Data for silicon vacancies: maximum shift of a host atom, defect formation energy and outward shift of the neighbours

Listed below are 13 silicon vacancies with their maximum shift of a host atom, defect formation energy and outward shift of the neighbours. All values were computed with PBE using GPAW.

```
crystal,crystal structure,defect,max. shift of a host atom (Å),defect formation energy (eV),mean outward shift of neighbours (Å)
Si10Ge12SnPb,P1,"Si vacancy (site 5 of 10), cell of 23 atoms",0.5,2.064,-0.31
Si3Ge5,P3m1,"Si vacancy (site 3 of 3), cell of 31 atoms",0.3,2.097,-0.11
Si3Ge2,R3m,"Si vacancy (site 5 of 6), cell of 39 atoms",0.5,2.168,-0.15
Si3Ge4Sn,P3m1,"Si vacancy (next to 4 Si), cell of 31 atoms",2.0,2.255,-0.57
Si3Ge,P3m1,"Si vacancy (next to 3 Ge and 1 Si), −1.5% biaxial strain in the (0001) plane, cell of 35 atoms",0.3,2.272,-0.25
CoSi2,fluorite,"Si vacancy, cell of 23 atoms",0.0,2.411,-0.01
Si,R-3,"Si vacancy (site 1 of 2), cell of 31 atoms",1.1,2.615,-0.38
Si5Ge,I-4m2,"Si vacancy (site 1 of 3), cell of 29 atoms",0.4,3.264,-0.22
Si11Sn,Cm,"Si vacancy (site 9 of 11), cell of 35 atoms",0.6,3.377,-0.12
Si7Sn,P-4m2,"Si vacancy (site 3 of 4), cell of 31 atoms",0.2,3.400,-0.13
Si4Ge,R-3m,"Si vacancy (site 2 of 4), cell of 29 atoms",0.4,3.540,-0.17
MoSiC2,P3m1,"Si vacancy (site 1 of 2), cell of 31 atoms",0.2,5.680,0.23
ZrSi5C6,R3,"Si vacancy (site 3 of 3), cell of 23 atoms",0.2,7.415,0.11
```

The table shows a broad inverse relation between maximum shift of a host atom and outward shift of the neighbours: a larger maximum shift of a host atom usually accompanies a smaller outward shift of the neighbours. Counter to this, the Si vacancy in Si11Sn combines a larger maximum shift of a host atom than the Si vacancy in Si3Ge (0.6 Å against 0.3 Å) with a larger outward shift of the neighbours (−0.12 Å against −0.25 Å). The maximum shift of a host atom ranges from 0.0 Å for the Si vacancy in CoSi2 to 2.0 Å for the Si vacancy in Si3Ge4Sn. Energies are for neutral defects. Atoms removed or added are exchanged with the pure elements.